**Results for films that contain antimony: surface energy and band gap**

We calculated the surface energy and band gap of 10 films that contain antimony with PBEsol, using Quantum ESPRESSO 7.5, and collect the values below.

| crystal | crystal structure | film | surface energy (J/m²) | band gap (eV) |
|---|---|---|---|---|
| MnNiSb(110) | half-Heusler | 10.3 Å | 1.4 | 0.0 |
| ScPdSb(110) | half-Heusler | 6.7 Å | 1.4 | 0.0 |
| RuSb2(010) | Pnnm | 6.7 Å | 1.3 | 0.0 |
| SrHfBiSb(11-20) | R3m | 6.4 Å | 0.9 | 0.0 |
| NiCuSb2(10-10) | P-3m1 | 14.0 Å | 0.8 | 0.0 |
| In5Sb3P2(100) | Imm2 | 6.6 Å | 0.5 | 0.3 |
| Ga4InSb5(11-20) | R3m | 8.8 Å | 0.5 | 0.5 |
| GaIn4Sb3As2(11-20) | R3m | 6.7 Å | 0.5 | 0.2 |
| AlGa2InSb4(11-20) | P3m1 | 6.6 Å | 0.5 | 0.5 |
| Ga2InSbP2(11-20) | P3m1 | 4.1 Å | 0.4 | 1.6 |

Among the 5 crystals that contain indium, the surface energy averages 0.5 J/m². Outside this group the average is 1.2 J/m². The surface energy and the band gap tend to move in opposite directions. Where the surface energy is higher, the band gap is mostly smaller.